Calculated effective hole mass and band gap for crystals that contain aluminium

For 17 crystals that contain aluminium, the effective hole mass and band gap given below were obtained from PBEsol calculations performed in VASP. Before these calculations, all structures were relaxed with PBE. Unlike the other quantities, the mean atomic mass is obtained from the formula rather than from the calculations.

| crystal | structure | mean atomic mass (u) | hole mass (mₑ) | band gap (eV) |
|---|---|---|---|---|
| ScAlB2N4 | P-42m | 18.7 | 1.502 | 2.039 |
| Al3GaB2N6 | Cm | 21.4 | 0.760 | 3.897 |
| ScAl2GaB2N6 | Cm | 22.9 | 1.298 | 2.638 |
| Sc3Al2N5 | Immm | 25.9 | 0.389 | 0.462 |
| Sc2AlGaN4 | Pmm2 | 30.3 | 0.466 | 1.332 |
| ScAlGa2N4 | P-42m | 33.4 | 1.657 | 2.358 |
| LuSc3Al2Ga2O12 | R3 | 34.8 | 2.916 | 4.268 |
| LaSc2AlO6 | P3m1 | 35.2 | 1.348 | 2.974 |
| YAl2InO6 | R32 | 35.4 | 0.726 | 2.172 |
| CaHfAl2O6 | R32 | 36.9 | 0.904 | 3.726 |
| AlGaInN3 | Cc | 42.3 | 0.430 | 1.508 |
| AlGaInN3 | P3m1 | 42.3 | 0.504 | 0.754 |
| AlInS3 | R3c | 47.6 | 0.671 | 1.324 |
| LaAl2BiO6 | R3 | 49.8 | 2.442 | 3.148 |
| Al5InAs5P | Cm | 54.6 | 0.223 | 1.372 |
| Al3Ga2As5 | R3m | 59.5 | 0.136 | 0.798 |
| AlGaSe3 | Cc | 66.7 | 1.145 | 1.192 |

LuSc3Al2Ga2O12 has the largest effective hole mass in the table (2.916 mₑ), and Al3Ga2As5 the smallest effective hole mass (0.136 mₑ). A larger effective hole mass generally goes with a larger band gap in this set.

ScAlB2N4 and Al3GaB2N6 run counter to this trend. The effective hole mass is 1.502 mₑ for ScAlB2N4 and 0.760 mₑ for Al3GaB2N6, whereas the band gap is 2.039 eV and 3.897 eV, so that the band gap of ScAlB2N4 is smaller despite its larger effective hole mass. Likewise, ScAlGa2N4 has a larger effective hole mass than CaHfAl2O6 (1.657 mₑ and 0.904 mₑ, respectively), while the band gap of ScAlGa2N4 (2.358 eV) is smaller than that of CaHfAl2O6 (3.726 eV). The 5 crystals that contain oxygen have a mean effective hole mass of 1.667 mₑ, the others one of 0.765 mₑ.